Crystals of three elements: calculated effective hole mass, effective electron mass and band gap

Here we present effective hole mass, effective electron mass and band gap for 6 crystals of three elements, all calculated with M11-L in VASP. Before the calculations, the structures were relaxed using r2SCAN.

```
crystal	hole mass (mₑ)	electron mass (mₑ)	band gap (eV)
Hf2CN4 (P-3m1)	1.31	0.887	2.8
SiGe5N8 (R-3m)	0.86	0.395	2.5
Si2PN3 (P2_1)	0.94	0.600	2.5
HfGe5N8 (R-3m)	0.37	0.146	0.9
Ge2PN3 (P2_1)	0.62	0.651	0.9
GaBP2 (Cm)	0.33	0.346	1.4
```

The effective hole mass and the band gap broadly rise together: where the effective hole mass is larger, the band gap is mostly larger. Compare Ge2PN3 and GaBP2: the effective hole mass is larger for Ge2PN3 (0.62 mₑ against 0.33 mₑ), while the band gap of Ge2PN3 is smaller (0.9 eV against 1.4 eV). The effective hole mass ranges from 0.33 mₑ for GaBP2 to 1.31 mₑ for Hf2CN4.